This table collects the calculated elastic constant C12 and volume per atom of 9 elemental crystals. GPAW 26.7.0 serves for all calculations, which use PW91.

```
crystal,C12 (GPa),volume per atom (Å³)
Au (fcc),132,18.2
Rh (fcc),179,14.2
Ag (fcc),83,17.8
Fe (bcc),154,11.5
Si (diamond),57,20.5
Ir (fcc),230,14.5
Li (bcc),13,20.4
Ag (bcc),94,17.9
Nb (bcc),135,18.0
```

The elastic constant C12 and the volume per atom run in opposite directions: where the elastic constant C12 is higher, the volume per atom is usually smaller. Au and Ag (fcc) illustrate a departure: the elastic constant C12 is 132 GPa for Au and 83 GPa for Ag (fcc), but the volume per atom of Au (18.2 Å³) is larger than that of Ag (fcc) (17.8 Å³). With 230 GPa, Ir reaches the highest elastic constant C12 of the set. Li marks the other end with 13 GPa. PW91 usually gives volumes slightly larger than measured, and so densities slightly too low.